Computed elastic constant C12, shear modulus and maximum zone-centre phonon frequency without LO shift for a set of crystals that contain gallium

We begin with a table of 14 crystals that contain gallium and their elastic constant C12, shear modulus and maximum zone-centre phonon frequency without LO shift. The values come from calculations with PET-OMAD-S, carried out in UPET. We should keep in mind that the mean atomic mass is taken from the formula. It is not a calculated result.

| crystal | structure | C12 (GPa) | shear modulus (GPa) | max. phonon at Γ, no LO shift (cm⁻¹) | mean atomic mass (u) |
|---|---|---|---|---|---|
| Ga2In4Sb5N | P3m1 | 44.7 | 13.0 | 565.5 | 101.8 |
| Ga4CdBi4S | R3m | 31.4 | 16.6 | 304.3 | 125.9 |
| Ga3Bi2Sb | P3m1 | 30.1 | 19.2 | 197.9 | 124.8 |
| Ga2In2Sb3P | P3m1 | 37.0 | 24.3 | 322.6 | 95.7 |
| Al2Ga2InSb5 | R3m | 30.6 | 25.3 | 319.3 | 91.7 |
| AlGa2InAs4 | P-42m | 45.9 | 32.3 | 337.5 | 72.6 |
| GaAs | wurtzite | 47.3 | 36.7 | 254.4 | 72.3 |
| Ga2In2AsN3 | R3m | 92.7 | 39.5 | 620.1 | 60.8 |
| Ga5InP6 | P3m1 | 53.1 | 40.1 | 374.1 | 54.1 |
| AlGa2P3 | P3m1 | 50.2 | 44.0 | 431.8 | 43.2 |
| Ga3As2N | I-4m2 | 41.8 | 46.0 | 436.4 | 62.2 |
| Ga2BAs3 | P3m1 | 48.0 | 46.0 | 621.4 | 62.5 |
| Ga2CS | P3m1 | 62.3 | 55.9 | 615.3 | 45.9 |
| AlGaInN3 | P3m1 | 104.9 | 78.5 | 750.3 | 42.3 |

- The maximum zone-centre phonon frequency without LO shift of AlGaInN3, 750.3 cm⁻¹, is the highest in the table, while that of Ga3Bi2Sb, 197.9 cm⁻¹, is the lowest.
- If we compare the elastic constant C12 with the maximum zone-centre phonon frequency without LO shift, we see a general tendency for a higher elastic constant C12 to come with a higher maximum zone-centre phonon frequency without LO shift.
- The tendency is not without exceptions. Compare GaAs with Ga2In2Sb3P: the elastic constant C12 of GaAs, 47.3 GPa, is higher than the 37.0 GPa of Ga2In2Sb3P, and yet the maximum zone-centre phonon frequency without LO shift of GaAs, 254.4 cm⁻¹, is lower than that of Ga2In2Sb3P, 322.6 cm⁻¹.
- The elastic constant C12 is almost the same for GaAs and Ga2BAs3, at 47.3 GPa and 48.0 GPa. Their maximum zone-centre phonon frequencies without LO shift, 254.4 cm⁻¹ and 621.4 cm⁻¹, differ clearly.